## Computed density and lattice parameter c of crystals of the NiAs type

Below are WC values of density and lattice parameter c for 17 crystals of the NiAs type, obtained with SIESTA 5.4.2.

```
crystal,density (g/cm³),c (Å)
SnPb,8.5,7.2269
HgTe,10.1,6.9679
GeSn,6.5,6.8536
ZrSi,4.9,6.8280
HfSi,8.8,6.6281
MnSe,6.0,6.1577
ZnSe,6.4,6.0849
ZnS,4.9,5.8793
MoN,9.2,5.6568
AuSn,11.4,5.6030
AlSn,5.1,5.5533
ZrN,7.3,5.4679
NiTe,8.5,5.2367
NiSe,7.5,5.1965
CoSe,7.9,5.1952
GaN,7.0,5.0965
CuBi,10.6,5.0701
```

GaN and CuBi match closely in lattice parameter c, at 5.0965 Å and 5.0701 Å, yet their densities are 7.0 g/cm³ and 10.6 g/cm³. Across the table, the lattice parameter c gives little indication of the density.